### A table of formation energy, bulk modulus, shear modulus and mean nearest-neighbour distance for crystals that contain vanadium

Here we look at 10 crystals that contain vanadium. For each of them the table gives the formation energy, bulk modulus, shear modulus and mean nearest-neighbour distance, calculated with PET-OMat-S in UPET.

| crystal | structure | formation energy (eV/atom) | bulk modulus (GPa) | shear modulus (GPa) | mean nearest-neighbour distance (Å) |
|---|---|---|---|---|---|
| VWSi4 | Cmmm | -0.381 | 190 | 140.9 | 2.59 |
| Nb4VC2N3 | Cm | -0.787 | 265 | 132.3 | 2.14 |
| Ta2V2Si4As3P | I4mm | -0.471 | 159 | 109.8 | 2.56 |
| VMoC | I-4m2 | -0.245 | 214 | 104.8 | 2.00 |
| VW2N3 | P-6 | -0.522 | 302 | 101.5 | 2.03 |
| VMo2N3 | P-6 | -0.581 | 291 | 90.7 | 2.02 |
| NbV3Si4 | Pmmm | -0.290 | 167 | 66.4 | 2.53 |
| V3S2 | R32 | -0.467 | 136 | 48.8 | 2.31 |
| VNi3Si8 | Cmmm | -0.235 | 134 | 36.8 | 2.36 |
| HfV2Si | Heusler | -0.122 | 143 | 32.4 | 2.68 |

Of all the crystals listed, HfV2Si has the highest formation energy, at -0.122 eV/atom. The lowest formation energy belongs to Nb4VC2N3, at -0.787 eV/atom. If we compare the formation energy with the bulk modulus, we see a general tendency for a higher formation energy to come with a lower bulk modulus. We should not read too much into this tendency. For VMoC the formation energy is -0.245 eV/atom and for Ta2V2Si4As3P it is -0.471 eV/atom, so VMoC has the higher formation energy. Its bulk modulus, however, is higher, at 214 GPa against 159 GPa. Among the crystals, 3 contain nitrogen. Their mean formation energy is -0.630 eV/atom, against -0.316 eV/atom for the other crystals.